The table below lists the density of states near the Fermi level, lattice parameter a and lattice parameter b of 12 crystals of space group Pm that contain tin, all calculated with LDA in SIESTA.

```
crystal	DOS within 0.2 eV of the Fermi level (states/eV per atom)	a (Å)	b (Å)
Ag3Au3Sn2	0.273	5.0546	4.80
Ag3Pd3Sn2	0.341	4.6974	4.61
Cu3Ag3Sn2	0.242	4.8137	4.45
In3Ag3Sn2	0.363	5.5760	4.44
Ni3Ag3Sn2	0.513	5.3540	4.22
NiCu2Sn	0.445	4.6662	4.21
CoNi2Cu3Sn2	0.589	4.6824	4.19
Cd2Sn2Se3S	0.113	4.0536	4.06
Ni3PdSn4	0.285	5.8512	3.82
HfSnTe2Se2	0.296	6.3557	3.79
ZrSnSe2S2	0.221	5.8841	3.67
TiSnSe3S	0.292	5.7340	3.59
```

The lattice parameter b did not follow the density of states near the Fermi level in any clear way across these crystals. CoNi2Cu3Sn2 gave the highest density of states near the Fermi level of all the crystals listed (0.589 states/eV per atom), and Cd2Sn2Se3S gave the lowest density of states near the Fermi level (0.113 states/eV per atom).